# Results for point defects in crystals that contain indium: maximum shift of a host atom and defect formation energy

Listed here are the maximum shift of a host atom and defect formation energy of 10 point defects in crystals that contain indium. Each value was computed with MACE-MPA-0 in MACE 0.3.16.

| crystal | crystal structure | defect | max. shift of a host atom (Å) | defect formation energy (eV) |
|---|---|---|---|---|
| In2PN | R3m | H interstitial, cell of 29 atoms | 0.701 | -0.3 |
| GaInN2 | P-4m2 | In-on-Ga antisite, cell of 32 atoms | 0.173 | 1.1 |
| Ga7InAs8 | Cm | Ga vacancy (site 3 of 7), cell of 31 atoms | 0.321 | 2.5 |
| In3Sb2P | P3m1 | Sb-on-P antisite, cell of 24 atoms | 0.265 | 0.0 |
| GaInAs2 | P3m1 | As vacancy (site 6 of 6), cell of 35 atoms | 0.992 | 2.6 |
| InCuO2 | R-3m | In interstitial, cell of 29 atoms | 0.576 | 2.1 |
| In3AsP2 | C222 | In interstitial, cell of 25 atoms | 0.296 | 2.5 |
| GaIn3Cd2O8 | R-3m | In interstitial, cell of 29 atoms | 1.910 | 3.0 |
| Sc3InN4 | I4/mmm | Sc-on-In antisite, cell of 32 atoms | 0.056 | -4.7 |
| In2SN | R-3m | N vacancy, cell of 27 atoms | 0.236 | -0.7 |

The defect formation energy is highest for the In interstitial in GaIn3Cd2O8 (3.0 eV) and lowest for the Sc-on-In antisite in Sc3InN4 (-4.7 eV). Where the defect formation energy is higher, the maximum shift of a host atom is mostly larger as well. Compare the In interstitial in In3AsP2 and the H interstitial in In2PN. The defect formation energy is higher for the In interstitial in In3AsP2 (2.5 eV) than for the H interstitial in In2PN (-0.3 eV). The maximum shift of a host atom is smaller for the In interstitial in In3AsP2 (0.296 Å) than for the H interstitial in In2PN (0.701 Å). The mean defect formation energy is -1.1 eV for the 4 crystals that contain nitrogen and 2.1 eV for the rest. The defects are neutral. Their energies are for atoms exchanged with the pure elements.